## Crystals of space group P-1 that contain silicon: formation energy, lattice parameter a and lattice parameter b

The values of formation energy, lattice parameter a and lattice parameter b shown here for 10 crystals of space group P-1 that contain silicon were obtained from calculations with PBE, run in VASP. The mean atomic mass in the table comes from the formula of each crystal rather than from the calculations.

<table>
<tr><th>crystal</th><th>formation energy (eV/atom)</th><th>a (Å)</th><th>mean atomic mass (u)</th><th>b (Å)</th></tr>
<tr><td>Mn2FeSi12</td><td>-0.03</td><td>5.615</td><td>33.52</td><td>6.08</td></tr>
<tr><td>ZrTiSiSnO8</td><td>-2.57</td><td>4.670</td><td>34.49</td><td>5.53</td></tr>
<tr><td>Fe2OsSi2P10</td><td>-0.30</td><td>4.812</td><td>44.52</td><td>6.98</td></tr>
<tr><td>HfSiGeSnO8</td><td>-2.24</td><td>4.623</td><td>43.83</td><td>5.51</td></tr>
<tr><td>TiW2MoSi8</td><td>-0.40</td><td>4.575</td><td>61.35</td><td>6.46</td></tr>
<tr><td>ZrTi2SiO8</td><td>-2.95</td><td>4.627</td><td>28.59</td><td>5.46</td></tr>
<tr><td>HfSiGePbO8</td><td>-2.02</td><td>4.716</td><td>51.20</td><td>5.58</td></tr>
<tr><td>Si2GeSnO8</td><td>-2.05</td><td>4.474</td><td>31.29</td><td>5.26</td></tr>
<tr><td>ZrSiGe2O8</td><td>-2.21</td><td>4.539</td><td>32.71</td><td>5.38</td></tr>
<tr><td>Cs2Li2SiO4</td><td>-2.19</td><td>5.598</td><td>41.31</td><td>5.80</td></tr>
</table>

Crystals with a larger lattice parameter b tend to have a higher mean atomic mass as well, though not in every case. The tendency does not hold for Mn2FeSi12 and HfSiGeSnO8. Although the lattice parameter b of Mn2FeSi12 is larger (6.08 Å compared with 5.51 Å), its mean atomic mass of 33.52 u is lower than the 43.83 u of HfSiGeSnO8. The largest lattice parameter b in the table belongs to Fe2OsSi2P10 (6.98 Å), the smallest to Si2GeSnO8 (5.26 Å).